The table lists the band gaps of 9 crystals that contain calcium, calculated with PBE+D3(BJ) in VASP. All calculations use structures previously relaxed with PBE. The mean atomic mass is fixed by the formula and does not depend on the calculations.

```
crystal             band gap (eV)  mean atomic mass (u)
CaMgSi2O6 (C2/c)              5.0                 21.65
CaF2 (fluorite)               7.1                 26.02
CaF2 (Pnma)                   7.4                 26.02
SrCa2F6 (Immm)                7.0                 31.31
Ca2N (R-3m)                   0.0                 31.39
CaCu2O2 (I4_1/amd)            1.6                 39.83
CaBe2Ge2 (P4/nmm)             0.0                 40.67
CaAl2SiPb (P3m1)              0.0                 65.87
SrCaGe (Pnma)                 0.4                 66.78
```

The table shows a broad inverse relation between mean atomic mass and band gap: a higher mean atomic mass usually accompanies a smaller band gap. The trend does not hold for SrCaGe relative to Ca2N: mean atomic mass 66.78 u against 31.39 u, band gap 0.4 eV against 0.0 eV. The crystal with the higher mean atomic mass thus has the larger band gap. The 3 crystals that contain fluorine have a mean band gap of 7.2 eV, the remaining ones 1.2 eV. The mean atomic mass of SrCa2F6, 31.31 u, is close to that of Ca2N, 31.39 u. Their band gap differs markedly, 7.0 eV against 0.0 eV.